### Minimum direct gaps across a set of crystals of three elements

Calculated with PBEsol in SIESTA 5.4.2, the minimum direct gaps of 14 crystals of three elements are collected in the table below. The mean atomic mass is not a calculated result but follows from the formula.

\begin{tabular}{lrrr}
\hline
crystal & structure & mean atomic mass (u) & minimum direct gap (eV) \\
\hline
Al7GaN8 & Pmm2 & 23.17 & 3.137 \\
ScAlO3 & I4/mcm & 23.99 & 2.729 \\
SiGeO4 & P2\_1 & 27.45 & 4.062 \\
NaFeN & P6\_3mc & 30.95 & 0.593 \\
K3ClO & Pm-3m & 33.75 & 0.999 \\
Sc4In3N7 & R3m & 44.45 & 1.364 \\
Ca3AsP & Pm-3m & 45.23 & 0.153 \\
SrZrO3 & I4/mcm & 45.37 & 3.675 \\
Li3AuS2 & Ibam & 46.99 & 2.008 \\
NaSrP & P-62m & 47.19 & 1.270 \\
Sr2MgS3 & P-3m1 & 49.29 & 3.099 \\
Cs2PtH6 & Fm-3m & 51.88 & 3.909 \\
Ba3Ga2O6 & I4/mmm & 58.86 & 1.365 \\
Cs3BrCl2 & P-3m1 & 91.59 & 4.673 \\
\hline
\end{tabular}

The largest minimum direct gap in the table belongs to Cs3BrCl2 (4.673 eV), the smallest to Ca3AsP (0.153 eV). In this table, the minimum direct gap and the mean atomic mass show no clear relation.